Calculated mean nearest-neighbour distance, effective electron mass and band gap of single layers

The table below lists the mean nearest-neighbour distance, effective electron mass and band gap of 11 single layers, as calculated with PBEsol in the unnamed code.

```
crystal      mean nearest-neighbour distance (Å)  electron mass (mₑ)  band gap (eV)
As6Te4Se4S                                2.7006               0.089          0.753
Bi2Sb2Te5Se                               3.0105               0.093          0.649
Bi6Te4Se4S                                2.9566               0.096          0.850
Sb6Te4Se4S                                2.8832               0.106          0.642
Sn2AsPCl2                                 2.4047               0.114          1.524
Zr4BrN4Cl3                                2.2985               0.316          1.781
AlIn5Te6                                  2.7498               0.368          1.667
Sn3ICl5                                   2.8694               0.384          2.214
Ba3ICl5                                   3.0779               0.535          4.949
MgGeSn2O4                                 2.0251               0.589          2.497
Sc5SbSe9                                  2.6348               0.604          1.141
```

By and large, band gap and effective electron mass rise together in this table, with a larger band gap usually meaning a larger effective electron mass. Compare Zr4BrN4Cl3 with Sc5SbSe9. The band gap of Zr4BrN4Cl3 is 1.781 eV, that of Sc5SbSe9 1.141 eV, and yet the effective electron mass of Zr4BrN4Cl3 (0.316 mₑ) is smaller than that of Sc5SbSe9 (0.604 mₑ). The mean effective electron mass is 0.097 mₑ for the 3 crystals that contain sulfur and 0.375 mₑ for the rest of the table.